Crystals that contain oxygen: calculated minimum direct gaps

The table below contains 9 crystals that contain oxygen, together with their minimum direct gaps as calculated in Quantum ESPRESSO 7.5 with LDA. The crystal structures had been relaxed with PBE before these calculations. The mean atomic mass is given by the formula of each crystal and does not come from the calculations.

| crystal | minimum direct gap (eV) | mean atomic mass (u) |
|---|---|---|
| LaAlO3 (I4/mcm) | 3.574 | 42.78 |
| La2ScInO6 (P2_1/c) | 3.360 | 53.36 |
| MgGa2O4 (spinel) | 3.010 | 32.54 |
| Sr2HfTiO6 (Pmm2) | 2.792 | 49.76 |
| Ca2ZnO3 (Immm) | 2.757 | 32.26 |
| Hf3SnO8 (P-4m2) | 2.349 | 65.18 |
| Hf3TiO8 (P-4m2) | 2.244 | 59.28 |
| BaSrTi2O6 (Amm2) | 2.175 | 41.67 |
| NaIO4 (I4_1/a) | 1.797 | 35.65 |

Within this table, the mean atomic mass and the minimum direct gap appear to be unrelated. The minimum direct gap is largest for LaAlO3, at 3.574 eV, and smallest for NaIO4, at 1.797 eV.